**Films that contain bismuth compared by ionisation energy, electron affinity and surface energy**

Here we compare 9 films that contain bismuth. We calculate their ionisation energy, electron affinity and surface energy with PBEsol, using GPAW with local orbitals.

```
crystal	crystal structure	film	ionisation energy (eV)	electron affinity (eV)	surface energy (J/m²)
BiSbTe4(010)	C2/m	9.2 Å	3.937	3.83	0.4
GaInBiAs(11-20)	R3m	8.8 Å	4.350	3.71	0.5
Ge2BiSbTe5(010)	Cm	6.0 Å	4.402	3.77	0.2
CuBiS2(010)	Pnma	5.8 Å	4.812	4.09	0.6
Na3Bi(0001)	P6_3/mmc	14.4 Å	2.826	2.76	0.3
AlGaInBiSb4(100)	I-4	12.8 Å	4.736	4.16	0.3
GaBi(110)	zinc blende	9.0 Å	3.924	3.78	0.4
Bi2Sb2Te5Se(010)	Cm	8.6 Å	4.489	4.13	0.5
AlInBiP(11-20)	R3m	6.5 Å	4.650	4.54	0.6
```

AlInBiP(11-20) has the largest electron affinity in the table, 4.54 eV, and Na3Bi(0001) has the smallest electron affinity, 2.76 eV. Where the electron affinity is larger, the ionisation energy tends to be higher too. The tendency fails for BiSbTe4(010) against Ge2BiSbTe5(010): the electron affinity of BiSbTe4(010) is larger (3.83 eV versus 3.77 eV), and still its ionisation energy is lower (3.937 eV versus 4.402 eV).